### Computed work function and density of states near the Fermi level of films with (11-20) faces

I calculated the work function and density of states near the Fermi level of 12 films with (11-20) faces with WC, using SIESTA 5.4.2, and collected the results in the following table. The crystal structures used here had been relaxed beforehand with PBE.

| crystal | crystal structure | film | work function (eV) | DOS within 0.2 eV of the Fermi level (states/eV per atom) |
|---|---|---|---|---|
| PdBi(11-20) | NiAs type | 8.6 Å | 4.25 | 0.5 |
| TaCu(11-20) | R-3m | 8.4 Å | 3.47 | 0.9 |
| InAg(11-20) | WC type | 6.5 Å | 4.03 | 0.4 |
| TiNb3C2N2(11-20) | P-6m2 | 7.6 Å | 3.63 | 0.7 |
| CoAg(11-20) | R-3m | 8.1 Å | 3.95 | 1.2 |
| Mn2BiSb(11-20) | P-6m2 | 4.2 Å | 4.37 | 0.6 |
| Si5C3(11-20) | R3m | 6.4 Å | 4.68 | 0.2 |
| CoNi2Si6(11-20) | P-3m1 | 7.6 Å | 4.80 | 0.3 |
| ScVC2(11-20) | R-3m | 7.7 Å | 3.63 | 0.4 |
| AgSnTeSe(11-20) | R3m | 6.3 Å | 4.63 | 0.3 |
| NbVN2(11-20) | P3m1 | 7.8 Å | 3.76 | 0.6 |
| ZrNbSiB(11-20) | R3m | 6.8 Å | 3.83 | 0.8 |

Crystals with a larger work function tended to have a lower density of states near the Fermi level. The trend was broken by CoAg(11-20) and ScVC2(11-20): although the work function of CoAg(11-20) (3.95 eV) was larger than that of ScVC2(11-20) (3.63 eV), its density of states near the Fermi level (1.2 states/eV per atom) was higher than that of ScVC2(11-20) (0.4 states/eV per atom). At the top end, the density of states near the Fermi level of CoAg(11-20) was 1.2 states/eV per atom. At the bottom end was Si5C3(11-20), with a density of states near the Fermi level of 0.2 states/eV per atom.